For 10 single layers, the electron affinity, band gap and ionisation energy were calculated with rVV10 using VASP 6.6.1, and the results are collected below. The crystal structures were relaxed with PBEsol before these calculations.

```
crystal  electron affinity (eV)  band gap (eV)  ionisation energy (eV)
Bi4Se5S                     5.2            0.8                     6.0
CrPS4                       5.1            0.7                     5.8
Sb4Se5S                     4.9            0.5                     5.4
In4Se5S                     5.8            0.4                     6.2
AlBN2                       2.2            3.1                     5.3
BN                          1.4            4.4                     5.8
Al3BN4                      2.6            2.8                     5.4
AlB3N4                      1.8            3.9                     5.6
As4Se5S                     4.6            0.7                     5.3
WMoSe4                      3.8            1.5                     5.3
```

A larger band gap tends to come with a smaller electron affinity in this table. Bi4Se5S does not fit this tendency. Its band gap is larger than that of Sb4Se5S (0.8 eV against 0.5 eV), yet its electron affinity is larger (5.2 eV against 4.9 eV). Averaged over the 4 crystals that contain boron, the band gap is 3.5 eV. For the rest it is 0.8 eV. The band gap ranges from 0.4 eV for In4Se5S up to 4.4 eV for BN.